This table holds calculated values of the volume per atom and density for 15 crystals of space group P3m1. The calculations were done in CP2K at the rev-vdW-DF2 level. The mean atomic mass is not a calculated result. It follows directly from the chemical formula.

\begin{tabular}{lrrr}
\hline
crystal & mean atomic mass (u) & volume per atom (Å³) & density (g/cm³) \\
\hline
W4Te3Se5 & 126 & 23.1 & 9.05 \\
GaGe2SbS5 & 55 & 21.1 & 4.35 \\
Zr2Se3S & 75 & 24.6 & 5.07 \\
Hf3Si3Ge2C4 & 68 & 15.7 & 7.19 \\
PtSiSnC & 88 & 16.7 & 8.77 \\
ReSnSeS3 & 80 & 21.1 & 6.31 \\
MoSn2Se3S3 & 74 & 23.0 & 5.34 \\
ZrHfTiSe6 & 88 & 24.1 & 6.06 \\
WSnSe4 & 103 & 24.3 & 7.05 \\
Ta2Si4GeC5 & 51 & 12.6 & 6.67 \\
Si9Ge2C & 34 & 19.3 & 2.94 \\
Ge3SnC4 & 48 & 16.7 & 4.78 \\
Cd2Hg2SeS3 & 100 & 27.3 & 6.09 \\
Ag2PbBiI & 152 & 32.4 & 7.79 \\
Al5InAs6 & 58 & 24.4 & 3.96 \\
\hline
\end{tabular}

For the density, the two extremes are W4Te3Se5, at 9.05 g/cm³, and Si9Ge2C, at 2.94 g/cm³. Crystals with a higher mean atomic mass mostly have a higher density as well, although this is a tendency rather than a strict rule. An exception appears with Zr2Se3S and Ta2Si4GeC5. The density of Zr2Se3S is lower (5.07 g/cm³, against 6.67 g/cm³ for Ta2Si4GeC5), even though Zr2Se3S has the higher mean atomic mass (75 u, against 51 u). At first sight it may seem odd that Zr2Se3S is less dense than Ta2Si4GeC5 although its atoms are heavier. The explanation is that they take up more room, with a volume per atom of 24.6 Å³ against 12.6 Å³. Since density is mean atomic mass divided by volume per atom, this is the whole reason. A similar case involves ZrHfTiSe6 and Hf3Si3Ge2C4. Comparing the two, ZrHfTiSe6 has the higher mean atomic mass at 88 u, whereas Hf3Si3Ge2C4 has 68 u. Even so, the density of ZrHfTiSe6 is lower than that of Hf3Si3Ge2C4, 6.06 g/cm³ against 7.19 g/cm³. Although the atoms in ZrHfTiSe6 are heavier than in Hf3Si3Ge2C4, the crystal of ZrHfTiSe6 is less dense. The volumes per atom explain this completely: 24.1 Å³ for ZrHfTiSe6 and 15.7 Å³ for Hf3Si3Ge2C4. Since density depends only on mass and volume per atom, the larger volume decides the matter.